Maximum shift of a host atom and defect formation energy of gallium interstitials

For 6 gallium interstitials, the maximum shift of a host atom and defect formation energy were obtained from MACE-MPA-0 calculations carried out in MACE, and the results are compiled below.

| crystal | crystal structure | defect | max. shift of a host atom (Å) | defect formation energy (eV) |
|---|---|---|---|---|
| GaAlN2 | P3m1 | Ga interstitial, cell of 49 atoms | 2.1 | 6.690 |
| GaInO3 | P6_3/mmc | Ga interstitial, cell of 31 atoms | 1.7 | 3.553 |
| GaInN2 | P-4m2 | Ga interstitial, cell of 33 atoms | 1.1 | 3.800 |
| Al2GaInN4 | Cm | Ga interstitial, cell of 33 atoms | 0.7 | 5.656 |
| Ga3InSb2As2 | Pm | Ga interstitial, cell of 33 atoms | 0.3 | 1.179 |
| Al4GaSb5 | R3m | Ga interstitial, cell of 41 atoms | 0.1 | 1.174 |

The largest maximum shift of a host atom is found for the Ga interstitial in GaAlN2 (2.1 Å), the smallest for the Ga interstitial in Al4GaSb5 (0.1 Å). A higher defect formation energy is generally accompanied by a larger maximum shift of a host atom, although the trend is not strict. This tendency is not followed by the Ga interstitial in Al2GaInN4 and the Ga interstitial in GaInO3. Although the defect formation energy of the Ga interstitial in Al2GaInN4 is higher (5.656 eV against 3.553 eV), its maximum shift of a host atom of 0.7 Å is smaller than the 1.7 Å of the Ga interstitial in GaInO3.

The defects are treated as neutral, and their energies refer to atoms exchanged with the pure elements.